We calculated the elastic constant C11 and bulk modulus for 11 crystals of space group P-43m with SevenNet-0 in SevenNet 0.13.0, and the results are listed below.

```
crystal    C11 (GPa)  bulk modulus (GPa)
ZnCd3Te4        44.1                35.3
Li2Zn3Te4       45.0                32.3
Zn3CdTe4        52.5                40.8
GaIn3As4        67.3                45.8
Zn3CdSe4        68.3                54.0
GePb4C3         85.6                69.4
Zn3CdS4         88.2                66.4
GaIn3P4         91.0                59.0
Ga4PN3         128.3                89.0
Y4ZnP4O        132.5                88.3
Zn3CdO4        141.3               121.1
```

The highest bulk modulus belongs to Zn3CdO4 (121.1 GPa), and the lowest to Li2Zn3Te4 (32.3 GPa). As a general tendency, the elastic constant C11 is higher where the bulk modulus is higher. The trend is not followed by GePb4C3 and GaIn3P4. The bulk modulus of GePb4C3 is higher (69.4 GPa, against 59.0 GPa for GaIn3P4), while the elastic constant C11 of GePb4C3, at 85.6 GPa, is lower than the 91.0 GPa of GaIn3P4. If you take only the 3 crystals that contain tellurium, their bulk modulus averages 36.1 GPa, compared with 74.1 GPa for the rest.